**Median optical transition energy and reflectance at 589 nm in a set of crystals that contain aluminium**

For 10 crystals that contain aluminium, the median optical transition energy and reflectance at 589 nm were obtained from PBEsol (shifted to the HSE06 gap) calculations carried out with VASP 6.6.1, and the results are collected in the following table.

| crystal | structure | median optical transition energy (eV) | reflectance at 589 nm (%) |
|---|---|---|---|
| LaAl2BiO6 | P-3m1 | 9.16 | 13.22 |
| Na3Al2AgB2S8 | C2 | 7.62 | 15.77 |
| LaScAl2O6 | P-3m1 | 10.63 | 10.97 |
| NaAl2Ag3B2S8 | C2 | 7.28 | 18.53 |
| AlAg2BS4 | I-4 | 7.15 | 19.85 |
| NaAlAgBS4 | I-4 | 7.48 | 16.97 |
| AlGaSbAs | Pmm2 | 4.31 | 36.02 |
| Na2AlBS4 | I-4 | 7.68 | 14.29 |
| Al2Te3 | I4_1md | 5.28 | 23.17 |
| LaLuAl2O6 | P-3m1 | 11.65 | 10.22 |

- The ranking by median optical transition energy is the exact reverse of the ranking by reflectance at 589 nm.
- Averaged over the 3 crystals that contain lanthanum, the median optical transition energy is 10.48 eV. For the remaining crystals the average is 6.69 eV.
- Of all the entries, LaLuAl2O6 shows the highest median optical transition energy (11.65 eV) and AlGaSbAs the lowest (4.31 eV).

Not every crystal considered here is necessarily one that can be made, because calculations of this kind do not show this, and some exist only on paper.